Table of maximum zone-centre phonon frequency without LO shift, minimum optical phonon frequency and Debye temperature for crystals that contain tungsten

Listed are 16 crystals that contain tungsten with their maximum zone-centre phonon frequency without LO shift, minimum optical phonon frequency and Debye temperature, as calculated in SevenNet with SevenNet-0.

```
crystal    structure  max. phonon at Γ, no LO shift (cm⁻¹)  min. optical phonon at Γ (cm⁻¹)  elastic Debye temperature (K)
HfTi2WO8        C2/m                                677.34                           -129.6                         429.27
W2Si3Ge         Amm2                                333.68                             66.6                         327.68
ZrWN2           P3m1                                714.07                             33.6                         442.17
Ni2W3         P4/mmm                                238.54                             35.1                         225.48
WMo6             R-3                                165.31                             79.1                         135.65
NbW2Mo          P2/m                                209.16                             75.7                         229.21
TaW2Mo        P4/mmm                                176.18                             68.1                         231.18
ZrNbW2C4        C2/m                                579.19                             40.4                         386.36
TiWSi2        Pmc2_1                                390.96                             90.1                         346.10
CrW2MoN4       P-3m1                                575.15                           -138.6                         376.30
Ta3AgW4           Pm                                198.14                             37.8                         198.75
WSiGe           I4mm                                274.73                            103.0                         309.49
ZrHf4W3C8         Cm                                648.37                             35.7                         406.90
W2MoC3         P-6m2                                739.72                             83.0                         493.46
NbW3            P2/m                                189.90                             71.1                         210.63
TiNbWN3         P3m1                                634.32                             85.3                         390.94
```

In most pairs of crystals, the one with the higher Debye temperature also had the higher maximum zone-centre phonon frequency without LO shift. Against this tendency, TaW2Mo had a higher Debye temperature than Ni2W3 (231.18 K and 225.48 K) but a lower maximum zone-centre phonon frequency without LO shift (176.18 cm⁻¹ and 238.54 cm⁻¹).

The phonon frequencies in the table were recorded with imaginary modes given as negative values. A negative value therefore indicated that the structure was unstable in this form. Some of the crystals considered exist only on paper, and calculations of this kind do not show which of them can be made.